This table contains 13 crystals of space group I-4m2. Their Young's modulus and elastic constant C33 were computed with MACE-MPA-0 in MACE 0.3.16.

\begin{tabular}{lrr}
\hline
crystal & Young's modulus (GPa) & C33 (GPa) \\
\hline
HfSi2SnO8 & 237.64 & 444.5 \\
TaAlO4 & 190.91 & 190.3 \\
HfCoPdSi2 & 188.38 & 332.5 \\
VMnN & 174.65 & 83.7 \\
NbAl2Pt & 156.93 & 271.0 \\
NbAl2Ni & 96.44 & 190.8 \\
CaCoNiAs2 & 84.84 & 90.0 \\
Si3GeSn2 & 73.79 & 98.5 \\
CaZn2O3 & 71.15 & 93.2 \\
Ge4Pb & 55.69 & 67.3 \\
In5SbAs4 & 50.88 & 62.7 \\
AlGa2Bi3 & 47.03 & 59.2 \\
CdHgTeSe & 35.28 & 44.8 \\
\hline
\end{tabular}

A general tendency is observed for the elastic constant C33 and the Young's modulus to rise together. An exception is formed by Si3GeSn2 and VMnN: Si3GeSn2 has the higher elastic constant C33 (98.5 GPa against 83.7 GPa), yet its Young's modulus is lower (73.79 GPa against 174.65 GPa). The mean Young's modulus is 166.60 GPa among the 3 crystals that contain silicon and 96.38 GPa among the others. The highest Young's modulus in the table is found for HfSi2SnO8 (237.64 GPa), the lowest for CdHgTeSe (35.28 GPa). Nearly equal elastic constant C33 (190.3 GPa for TaAlO4, 190.8 GPa for NbAl2Ni) does not imply similar Young's modulus here, as the values of 190.91 GPa and 96.44 GPa show.